Calculations with SevenNet-l3i5 in SevenNet gave the mean nearest-neighbour distance and surface energy of 14 films with (11-20) faces that contain bismuth, which are collected in this table.

```json
[
  {"crystal": "GaBiTeO6(11-20)", "crystal structure": "P312", "film": "10.4 Å", "mean nearest-neighbour distance (Å)": 1.963, "surface energy (J/m²)": 0.927},
  {"crystal": "Mn2BiSb(11-20)", "crystal structure": "P-6m2", "film": "8.4 Å", "mean nearest-neighbour distance (Å)": 2.733, "surface energy (J/m²)": 0.797},
  {"crystal": "AlBiO3(11-20)", "crystal structure": "R3c", "film": "5.4 Å", "mean nearest-neighbour distance (Å)": 1.901, "surface energy (J/m²)": 0.741},
  {"crystal": "Li2NbBiO6(11-20)", "crystal structure": "R-3", "film": "5.3 Å", "mean nearest-neighbour distance (Å)": 1.966, "surface energy (J/m²)": 0.727},
  {"crystal": "GaCu2Bi(11-20)", "crystal structure": "P-6m2", "film": "6.1 Å", "mean nearest-neighbour distance (Å)": 2.556, "surface energy (J/m²)": 0.551},
  {"crystal": "NiBi(11-20)", "crystal structure": "NiAs type", "film": "4.1 Å", "mean nearest-neighbour distance (Å)": 2.644, "surface energy (J/m²)": 0.430},
  {"crystal": "Ga5BiSb4(11-20)", "crystal structure": "R3m", "film": "8.9 Å", "mean nearest-neighbour distance (Å)": 2.666, "surface energy (J/m²)": 0.356},
  {"crystal": "Bi4Te3(11-20)", "crystal structure": "R-3m", "film": "11.1 Å", "mean nearest-neighbour distance (Å)": 3.020, "surface energy (J/m²)": 0.320},
  {"crystal": "AlGaBi2(11-20)", "crystal structure": "P3m1", "film": "4.5 Å", "mean nearest-neighbour distance (Å)": 2.693, "surface energy (J/m²)": 0.314},
  {"crystal": "AgSnBi(11-20)", "crystal structure": "R-3m", "film": "9.0 Å", "mean nearest-neighbour distance (Å)": 2.849, "surface energy (J/m²)": 0.298},
  {"crystal": "BaCd2BiSb(11-20)", "crystal structure": "P3m1", "film": "9.9 Å", "mean nearest-neighbour distance (Å)": 3.049, "surface energy (J/m²)": 0.286},
  {"crystal": "In5BiSb4(11-20)", "crystal structure": "R3m", "film": "4.6 Å", "mean nearest-neighbour distance (Å)": 2.849, "surface energy (J/m²)": 0.253},
  {"crystal": "MgSnBi2(11-20)", "crystal structure": "R3m", "film": "7.3 Å", "mean nearest-neighbour distance (Å)": 2.895, "surface energy (J/m²)": 0.217},
  {"crystal": "NaBiTe2(11-20)", "crystal structure": "R-3m", "film": "4.5 Å", "mean nearest-neighbour distance (Å)": 2.939, "surface energy (J/m²)": 0.161}
]
```

In most cases, a larger mean nearest-neighbour distance went with a lower surface energy. One counterexample was Bi4Te3(11-20), whose mean nearest-neighbour distance of 3.020 Å was larger than that of In5BiSb4(11-20), at 2.849 Å. Its surface energy, 0.320 J/m², was nevertheless higher than the 0.253 J/m² found for In5BiSb4(11-20).

Of the crystals in the table, 3 contain oxygen. Their surface energy averaged 0.798 J/m², whereas the others averaged 0.362 J/m². The calculated surface energy was highest for GaBiTeO6(11-20) (0.927 J/m²) and lowest for NaBiTe2(11-20) (0.161 J/m²). Similar mean nearest-neighbour distances did not mean similar surface energies. Mn2BiSb(11-20) and AlGaBi2(11-20) had mean nearest-neighbour distances of 2.733 Å and 2.693 Å but surface energies of 0.797 J/m² and 0.314 J/m².